Calculated values (LDA (VWN), FLEUR MaX-R8.1) of the minimum direct gaps are tabulated for 6 crystals of space group R-3m that contain nitrogen. Relaxation of the structures had been done with r2SCAN in advance. Unlike the other columns, the mean atomic mass is fixed by the formula.

| crystal | mean atomic mass (u) | minimum direct gap (eV) |
|---|---|---|
| Y6ScGaN8 | 47.51 | 0.78 |
| Y6ScInN8 | 50.33 | 0.79 |
| TaCuN2 | 68.13 | 0.83 |
| HfGe5N8 | 46.69 | 0.92 |
| Sc4InN5 | 36.47 | 1.29 |
| SiGe5N8 | 35.95 | 2.10 |

A tendency is seen for the mean atomic mass to be lower in crystals whose minimum direct gap is larger. An exception is TaCuN2: its minimum direct gap is larger than that of Y6ScGaN8 (0.83 eV against 0.78 eV), yet its mean atomic mass is higher (68.13 u against 47.51 u). The minimum direct gap ranges from 0.78 eV for Y6ScGaN8 to 2.10 eV for SiGe5N8.